For 8 films that contain iridium I computed the density of states near the Fermi level and work function using RPBE as implemented in GPAW 26.7.0. The values are collected below. The geometries come from an earlier relaxation with PBE.

```
crystal          crystal structure                     film  DOS within 0.2 eV of the Fermi level (states/eV per atom)  work function (eV)
IrSn4(110)                    Ccce                   11.3 Å                                                      0.392                 4.0
Al9Ir2(001)                 P2_1/c                   13.1 Å                                                      0.342                 4.3
Ni2PtIrSi4(010)                  –  12 Å, Pt at the surface                                                      0.419                 4.5
NiIrSi2(100)                Pmn2_1                    7.0 Å                                                      0.512                 4.7
NiPdIr(0001)                     –  13 Å, Pd at the surface                                                      1.450                 4.9
NiRhIr(0001)                     –  13 Å, Rh at the surface                                                      1.470                 5.0
NiIr2(0001)                      –  13 Å, Ir at the surface                                                      1.476                 5.4
IrO2(110)                   rutile                   16.0 Å                                                      0.615                 6.0
```

IrO2(110) has the largest work function in the table, 6.0 eV, and IrSn4(110) the smallest, 4.0 eV. There is a tendency for the work function to be larger in crystals whose density of states near the Fermi level is higher, but it does not hold for every pair. An exception I find is NiRhIr(0001), whose density of states near the Fermi level (1.470 states/eV per atom) is higher than that of IrO2(110) (0.615 states/eV per atom) while its work function (5.0 eV) is smaller than that of IrO2(110) (6.0 eV).